## Table of films with (11-20) faces with their surface energy and band gap

Here we compare 9 films with (11-20) faces by their surface energy and band gap. All values come from calculations with r2SCAN in GPAW 26.7.0.

| crystal | crystal structure | film | surface energy (J/m²) | band gap (eV) |
|---|---|---|---|---|
| AlIn2SbP2(11-20) | P-3m1 | 7.6 Å | 0.31 | 0.00 |
| Rb2PtC2(11-20) | P-3m1 | 11.0 Å | 0.35 | 0.97 |
| ZnCdTeSe(11-20) | R3m | 6.5 Å | 0.36 | 1.95 |
| In2SbAs(11-20) | P3m1 | 6.7 Å | 0.44 | 0.99 |
| PdTe(11-20) | NiAs type | 6.2 Å | 0.50 | 0.00 |
| CuAuSnBi(11-20) | P3m1 | 8.7 Å | 0.62 | 0.00 |
| CaCd2P2(11-20) | P-3m1 | 4.3 Å | 0.78 | 1.43 |
| CaAgAs(11-20) | P6_3/mmc | 8.8 Å | 0.89 | 0.49 |
| B2PN(11-20) | R3m | 4.3 Å | 0.99 | 0.00 |

We find no clear pattern between the band gap and the surface energy in these crystals. The lowest surface energy belongs to AlIn2SbP2(11-20) (0.31 J/m²), the highest surface energy to B2PN(11-20) (0.99 J/m²).